**Table of elastic constant C13, shear modulus and volume per atom for crystals of space group R-3m**

I computed the elastic constant C13, shear modulus and volume per atom of 12 crystals of space group R-3m at the PBEsol level with GPAW, and the table below summarizes the values.

\begin{tabular}{lrrr}
\hline
crystal & C13 (GPa) & shear modulus (GPa) & volume per atom (Å³) \\
\hline
KNaI2 & 11 & 7 & 37.517 \\
K4HgAs2 & 8 & 8 & 36.986 \\
BaPbH6 & 6 & 13 & 13.066 \\
BaCdF4 & 66 & 13 & 16.110 \\
Na2HCl & 14 & 14 & 18.151 \\
Li4PCl & 8 & 18 & 18.012 \\
InBiTe2 & 30 & 23 & 31.910 \\
InAgO2 & 91 & 32 & 14.602 \\
NaYS2 & 26 & 32 & 22.062 \\
SiGe & 36 & 56 & 21.452 \\
NiO & 191 & 76 & 8.761 \\
Ti2CO & 149 & 147 & 9.814 \\
\hline
\end{tabular}

The elastic constant C13 ranges from 6 GPa for BaPbH6 to 191 GPa for NiO. As a rule, though with some exceptions, I find a higher elastic constant C13 for crystals whose shear modulus is higher. This does not hold for NaYS2 and BaCdF4. Although the shear modulus of NaYS2 is higher (32 GPa compared with 13 GPa), its elastic constant C13 of 26 GPa is lower than the 66 GPa of BaCdF4. I also find the tendency broken for BaPbH6 and KNaI2. Here BaPbH6 has a shear modulus of 13 GPa and KNaI2 one of 7 GPa, so the shear modulus of BaPbH6 is higher, but the elastic constant C13 of BaPbH6 is lower, at 6 GPa against 11 GPa. The mean elastic constant C13 is 144 GPa among the 3 crystals that contain oxygen and 23 GPa among the others.